Young's modulus, elastic constant C44, elastic constant C11 and transverse speed of sound: values for crystals that contain ruthenium

For each of 11 crystals that contain ruthenium, the table records the Young's modulus, elastic constant C44, elastic constant C11 and transverse speed of sound as calculated with PET-MAD-S 1.6 in UPET.

| crystal | Young's modulus (GPa) | C44 (GPa) | C11 (GPa) | transverse speed of sound (km/s) |
|---|---|---|---|---|
| PtRu9 (P-6m2) | 358.7 | 118 | 466.4 | 3.24 |
| TiAlIrRu (P4mm) | 285.8 | 100 | 360.0 | 3.23 |
| RuS2 (Pa-3) | 278.6 | 92 | 374.5 | 4.33 |
| TiAlRhRu (P4mm) | 259.7 | 85 | 347.6 | 3.53 |
| TiRu2W (P4/mmm) | 239.4 | 93 | 375.8 | 2.72 |
| TiCu4Ru (F-43m) | 220.5 | 80 | 298.8 | 3.09 |
| AlRu (P2_13) | 214.7 | 81 | 298.1 | 3.27 |
| TiRu2Mo (P4/mmm) | 192.9 | 81 | 306.9 | 2.71 |
| Ru2Mo2As3C (P3m1) | 184.3 | 93 | 231.5 | 2.73 |
| ZrRu (CsCl type) | 161.9 | 40 | 292.9 | 2.60 |
| LaRuC (P4/nmm) | 123.8 | 32 | 187.6 | 2.58 |

At one end of the range stands PtRu9, with a Young's modulus of 358.7 GPa. At the other stands LaRuC, with 123.8 GPa. On the whole, the Young's modulus is higher where the elastic constant C11 is higher. One exception is TiRu2W: its elastic constant C11 of 375.8 GPa is higher than the 360.0 GPa of TiAlIrRu, but its Young's modulus, 239.4 GPa, is lower than that of TiAlIrRu, 285.8 GPa.

It should be borne in mind that calculations of this sort cannot establish whether all of these crystals can be made. Some exist only on paper.